We calculated the volume per atom and density for 10 crystals of three elements, using PET-OMAD-S in UPET 0.3.1, and collected the results in the table that follows. The mean atomic mass is just the formula worked out, not something the calculations produce.

```
crystal    structure  mean atomic mass (u)  volume per atom (Å³)  density (g/cm³)
HfSiTe        P4/nmm                111.39                21.280              8.7
Cd2TeS          P3m1                 96.12                29.258              5.5
ZnCdTe2       P4/mmm                108.25                25.003              7.2
Al5Cu3Ag2         Cm                 54.13                15.021              6.0
LaAgO2          R-3m                 69.69                18.870              6.1
SrCdHg2      Heusler                150.30                24.936             10.0
Y3Al4Ni        Im-3m                 54.17                20.297              4.4
Si2GeSn         Pmm2                 61.88                23.873              4.3
CaClF       P6_3/mmc                 31.51                17.711              3.0
Ca3PbS4        Pm-3m                 56.96                23.361              4.0
```

The volume per atom and the mean atomic mass go the same way on the whole, in that the larger the one, the higher the other, as a rule rather than without fail. An exception is Cd2TeS: its volume per atom is larger than that of HfSiTe (29.258 Å³ against 21.280 Å³), yet its mean atomic mass is lower (96.12 u against 111.39 u). Cd2TeS comes out with the largest volume per atom in the table, 29.258 Å³, while Al5Cu3Ag2 has the smallest, 15.021 Å³.